Maximum atomic spin moment and band gap for a set of crystals of three elements

Calculations with HSE06, carried out in VASP, provide the maximum atomic spin moment and band gap of the 8 crystals of three elements listed in the table below. The calculations were performed on crystal structures that had first been relaxed with PBEsol. Whereas the other quantities were calculated, the mean atomic mass is fixed by the chemical formula.

```
crystal,structure,max. spin moment of an atom (μB),mean atomic mass (u),band gap (eV)
KGdTe2,R-3m,6.88,113,1.662
SrMn2As2,P-3m1,4.12,69,0.000
GdInO3,P-3m1,6.84,64,2.811
Mn3InN,Pm-3m,3.29,59,0.000
ZnNi2O4,spinel,1.16,35,0.000
ZnCr2O4,I4_1/amd,2.85,33,4.341
AlNiF5,Immm,1.82,26,5.962
Mg3FeF8,Cmmm,3.74,23,4.398
```

- Among these crystals, the maximum atomic spin moment is largest for KGdTe2 (6.88 μB) and smallest for ZnNi2O4 (1.16 μB).
- The mean atomic mass and the maximum atomic spin moment tend to increase together: crystals with a higher mean atomic mass mostly show a larger maximum atomic spin moment.
- The tendency does not hold for ZnNi2O4 and Mg3FeF8. The mean atomic mass is 35 u for ZnNi2O4 and 23 u for Mg3FeF8, but the maximum atomic spin moment of ZnNi2O4, 1.16 μB, is smaller than the 3.74 μB of Mg3FeF8.